### Table of formation energy and Young's modulus for crystals of four elements

MACE-MPA-0+D3(BJ) calculations in MACE give the formation energy and Young's modulus shown below for 17 crystals of four elements.

```
crystal              formation energy (eV/atom)  Young's modulus (GPa)
Zr3Hf4TiS16 (P-3m1)                     -1.6300                     62
Zn2Ga3InO8 (Cm)                         -1.8708                    148
Hf2Sn2Se7S (Cm)                         -0.9197                     42
Zn2CdHgSe4 (Pm)                         -0.5093                     43
Al2B3PN4 (Imm2)                         -0.8734                    296
Hf2AsClO2 (P2_1)                        -2.3609                    121
La4Sc3InO12 (P-1)                       -3.5352                    196
WMo3TeS7 (P3m1)                         -0.8624                     95
Y2Sc2AlN5 (R-3m)                        -1.7719                    317
Al2GaIn2P5 (Pm)                         -0.3713                    104
Bi3Sb3Te5Se4 (Cm)                       -0.2852                     43
GeSn3Se3S5 (Pm)                         -0.4236                     52
NaGeNO (Pca2_1)                         -1.2144                    116
ZnHg2Te2S (P3m1)                        -0.1763                     24
MgZnCd2O4 (Cm)                          -1.6391                     72
LuNbSi2O8 (I-4m2)                       -3.1195                    245
ScInCu2O4 (P2/m)                        -1.8652                     99
```

The highest formation energy belongs to ZnHg2Te2S (-0.1763 eV/atom), the lowest to La4Sc3InO12 (-3.5352 eV/atom). Crystals whose Young's modulus is higher tend to have a lower formation energy. Compared with ScInCu2O4, Al2B3PN4 has a higher Young's modulus (296 GPa, 99 GPa) and still a higher formation energy (-0.8734 eV/atom, -1.8652 eV/atom). Averaged over the 7 crystals that contain oxygen, the formation energy is -2.2293 eV/atom. For the rest it is -0.7823 eV/atom.